Below are the minimum optical phonon frequency, maximum zone-centre phonon frequency without LO shift and mean nearest-neighbour distance of 8 crystals of space group P-3m1. The values come from PBE calculations done in SIESTA, not from measurement.

\begin{tabular}{lrrr}
\hline
crystal & min. optical phonon at Γ (cm⁻¹) & max. phonon at Γ, no LO shift (cm⁻¹) & mean nearest-neighbour distance (Å) \\
\hline
TiTa2 & 82.39 & 164.00 & 2.8311 \\
CaZn2As2 & 79.95 & 217.81 & 2.6359 \\
ZnPtGe2 & 62.24 & 232.36 & 2.5958 \\
BaAg2O2 & 51.74 & 330.69 & 2.5344 \\
LiAuSi2B2 & -95.52 & 777.82 & 2.2524 \\
TaWC2 & 126.55 & 658.82 & 2.2349 \\
LuScF6 & -45.14 & 567.12 & 2.1577 \\
Li2ZrN2 & 190.94 & 618.91 & 2.1323 \\
\hline
\end{tabular}

Of all entries, TiTa2 has the largest mean nearest-neighbour distance (2.8311 Å), while Li2ZrN2 has the smallest (2.1323 Å). In most cases, the crystal with the larger mean nearest-neighbour distance has the lower maximum zone-centre phonon frequency without LO shift. Compare LiAuSi2B2 and LuScF6: LiAuSi2B2 has a larger mean nearest-neighbour distance, 2.2524 Å against 2.1577 Å, and still its maximum zone-centre phonon frequency without LO shift of 777.82 cm⁻¹ is higher than the 567.12 cm⁻¹ of LuScF6. By convention, the table lists imaginary phonon frequencies as negative numbers. If any appear, the structure in its present form is not stable.